The data set covers 9 crystals of space group Pmm2. Their formation energy and minimum direct gap are computed values, from PBE calculations run in Quantum ESPRESSO 7.5. Please note that the mean atomic mass is fixed by the formula alone and is not one of the calculated quantities.

| crystal | formation energy (eV/atom) | mean atomic mass (u) | minimum direct gap (eV) |
|---|---|---|---|
| Li2TiWO6 | −2.3649 | 34.2 | 2.015 |
| Nb2O5 | −2.6127 | 38.0 | 2.146 |
| Zr3HfO8 | −3.4177 | 48.3 | 4.232 |
| YScIn2N4 | −0.7279 | 52.4 | 1.403 |
| KScHf2O6 | −3.1105 | 53.7 | 3.331 |
| MgCdSeS | −0.9770 | 61.9 | 1.553 |
| KHf2BiO6 | −2.6756 | 70.1 | 3.255 |
| Al2In2SbAs2P | −0.2897 | 73.3 | 0.376 |
| Pb4Te2SeS | −0.4610 | 149.4 | 0.455 |

Across the set, formation energy ranges from −3.4177 eV/atom for Zr3HfO8 to −0.2897 eV/atom for Al2In2SbAs2P. Without exception, the order of the crystals by formation energy is the inverse of their order by minimum direct gap. The 5 crystals that contain oxygen have a mean formation energy of −2.8363 eV/atom. For the remaining entries the mean is −0.6139 eV/atom.